For this exercise we computed the band gap, electron affinity and ionisation energy of 6 films that contain carbon with PBEsol, using CP2K, and collected the results in the following table. Before these calculations, all structures were relaxed with a different method, PBE.

| crystal | crystal structure | film | band gap (eV) | electron affinity (eV) | ionisation energy (eV) |
|---|---|---|---|---|---|
| Si5PbC6(10-10) | P31m | 9.6 Å | 1.57 | 4.5 | 6.1 |
| Si4GeC3(010) | Cm | 8.1 Å | 0.54 | 4.4 | 4.9 |
| GePb3C2(11-20) | P3m1 | 4.0 Å | 0.51 | 4.2 | 4.7 |
| Al2TeC(11-20) | R3m | 9.2 Å | 0.43 | 4.0 | 4.4 |
| HfTi2Si3C6(010) | Cm | 9.7 Å | 0.64 | 3.8 | 4.4 |
| TaGaC2(11-20) | R3m | 3.4 Å | 0.81 | 3.4 | 4.2 |

Knowing the band gap of a crystal here tells you little about its ionisation energy, since the two show no clear connection. The band gap is largest for Si5PbC6(10-10), at 1.57 eV, and smallest for Al2TeC(11-20), at 0.43 eV.